So what's in the table: 6 crystals of space group R-3c that contain carbon, with maximum zone-centre phonon frequency without LO shift, lattice parameter a and minimum optical phonon frequency for each, worked out using PBEsol in GPAW.

```
crystal,"max. phonon at Γ, no LO shift (cm⁻¹)",a (Å),min. optical phonon at Γ (cm⁻¹)
ZnCO3,1386.68,4.656,148.81
CdCO3,1370.69,4.941,94.15
Zr3C,549.55,5.668,92.64
CdCS3,905.18,5.981,-64.48
CaCS3,919.38,6.149,-72.84
CdSe3C,783.72,6.305,-54.78
```

CdSe3C has the largest lattice parameter a here, 6.305 Å. At the other end is ZnCO3, with 4.656 Å. Minimum optical phonon frequency and lattice parameter a mostly pull in opposite directions in this table. It doesn't hold for CdSe3C compared with CdCS3. Its minimum optical phonon frequency is higher (-54.78 cm⁻¹ against -64.48 cm⁻¹), yet its lattice parameter a, at 6.305 Å, is larger than that of CdCS3, at 5.981 Å.

Any phonon frequency listed below zero is really an imaginary frequency. When that shows up, we read it as the structure not being stable in this form.